In this section I turn to 11 crystals of space group P1. Their formation energy, band gap on the k-point mesh and maximum atomic spin moment, as listed below, come from calculations with PBE+U that I carried out in VASP. Zero stands for any gap under 0.1 eV.

| crystal | formation energy (eV/atom) | gap on the k-point mesh (eV) | max. spin moment of an atom (μB) |
|---|---|---|---|
| CaCr2Ni2O8 | −1.83 | 0.61 | 1.8 |
| NaSrCoF6 | −3.09 | 2.13 | 3.3 |
| K3Mn2F9 | −2.94 | 1.93 | 3.8 |
| Co2Ge4Pb3O14 | −1.78 | 1.52 | 3.0 |
| BaV4Mn3O12 | −2.42 | 0.25 | 4.6 |
| Cr3Tl2Se6O18 | −1.44 | 0.26 | 3.7 |
| Mn8CoNiO10 | −1.78 | 0.11 | 4.6 |
| BaSr3Cr4O12 | −2.57 | 0.71 | 2.1 |
| Gd4GeSb7 | −0.70 | 0.00 | 6.9 |
| BaV2Cr2O8 | −2.55 | 1.30 | 3.0 |
| SrTi2V2O9 | −3.04 | 1.42 | 1.0 |

No crystal in the table exceeds NaSrCoF6 in band gap on the k-point mesh (2.13 eV), and none falls below Gd4GeSb7 (0.00 eV). Looking down the table, I see that the crystals with a larger band gap on the k-point mesh mostly show a lower formation energy. A counterexample: Co2Ge4Pb3O14 (band gap on the k-point mesh 1.52 eV, formation energy −1.78 eV/atom) and BaSr3Cr4O12 (band gap on the k-point mesh 0.71 eV, formation energy −2.57 eV/atom). The band gap on the k-point mesh of Co2Ge4Pb3O14 is larger, yet its formation energy is higher.